For 6 crystals that contain gallium we compute the Young's modulus, formation energy, minimum optical phonon frequency and band gap with LDA in VASP. The table gives the values.

| crystal | structure | Young's modulus (GPa) | formation energy (eV/atom) | min. optical phonon at Γ (cm⁻¹) | band gap (eV) |
|---|---|---|---|---|---|
| Li3AlGa2O6 | C2/m | 238.38 | -2.5947 | 162.86 | 4.78 |
| YAlGa2N4 | P2/m | 277.24 | -0.9460 | -86.79 | 0.97 |
| AlGaSbP | P3m1 | 97.18 | -0.2637 | 60.22 | 0.26 |
| GaInAg2Te4 | Fmm2 | 43.02 | -0.1923 | 34.01 | 0.00 |
| ScGaN2 | P4/mmm | 368.99 | -1.2428 | 115.59 | 0.00 |
| Al2Ga2PN3 | Pmm2 | 208.27 | -0.8924 | 114.73 | 0.00 |

Crystals with a higher formation energy mostly have a lower Young's modulus. A case that does not fit is the comparison of YAlGa2N4 (formation energy -0.9460 eV/atom, Young's modulus 277.24 GPa) with Li3AlGa2O6 (formation energy -2.5947 eV/atom, Young's modulus 238.38 GPa), where the higher formation energy is accompanied by a higher Young's modulus. The formation energy is highest for GaInAg2Te4, at -0.1923 eV/atom, and lowest for Li3AlGa2O6, at -2.5947 eV/atom. Calculated with LDA, band gaps usually fall short of the measured values. The table reports phonon frequencies, and negative values in it denote imaginary frequencies. These indicate that the crystal is not stable in the structure we compute.